# Values of lattice parameter c, density and volume per atom in a set of crystals of space group I4_1/a that contain oxygen

The table lists the lattice parameter c, density and volume per atom of 16 crystals of space group I4_1/a that contain oxygen, calculated with SevenNet-l3i5 in SevenNet. The listed mean atomic mass derives from composition alone, not from the calculations.

\begin{tabular}{lrrrr}
\hline
crystal & mean atomic mass (u) & c (Å) & density (g/cm³) & volume per atom (Å³) \\
\hline
LaNbO4 & 49.30 & 11.75 & 5.636 & 14.52 \\
MgCu2O4 & 30.77 & 9.43 & 5.103 & 10.01 \\
ZrSiO4 & 30.55 & 10.64 & 4.995 & 10.16 \\
LuVO4 & 48.32 & 11.04 & 6.928 & 11.58 \\
KBrO4 & 30.50 & 13.24 & 2.874 & 17.62 \\
HfTiO4 & 48.39 & 10.49 & 7.450 & 10.79 \\
AuReO4 & 74.53 & 11.03 & 8.121 & 15.24 \\
CaSeO4 & 30.51 & 11.91 & 3.890 & 13.02 \\
CaTeO4 & 38.61 & 11.54 & 4.683 & 13.69 \\
BiAsO4 & 57.98 & 11.83 & 7.346 & 13.11 \\
HfGeO4 & 52.52 & 10.59 & 8.252 & 10.57 \\
ZrGeO4 & 37.98 & 10.72 & 5.814 & 10.85 \\
BiVO4 & 53.99 & 11.73 & 6.815 & 13.15 \\
YNbO4 & 40.97 & 11.16 & 5.290 & 12.86 \\
ZrHfO4 & 55.62 & 10.55 & 8.020 & 11.52 \\
CaMoO4 & 33.34 & 11.57 & 4.071 & 13.60 \\
\hline
\end{tabular}

The lattice parameter c is largest for KBrO4, at 13.24 Å, and smallest for MgCu2O4, at 9.43 Å. A larger lattice parameter c mostly goes with a larger volume per atom, though not in every case. Exceptions exist. One is CaSeO4, whose lattice parameter c of 11.91 Å is larger than the 11.03 Å of AuReO4, while its volume per atom of 13.02 Å³ is smaller than the 15.24 Å³ of AuReO4. BiAsO4 and CaTeO4 likewise deviate from the trend. With 11.83 Å, the lattice parameter c of BiAsO4 is larger than the 11.54 Å of CaTeO4, but the volume per atom of BiAsO4 is smaller: 13.11 Å³ against 13.69 Å³. LuVO4 and AuReO4 nearly match in lattice parameter c (11.04 Å, 11.03 Å) but not in volume per atom (11.58 Å³, 15.24 Å³). The mean lattice parameter c is 10.54 Å among the 3 crystals that contain hafnium and 11.35 Å among the rest.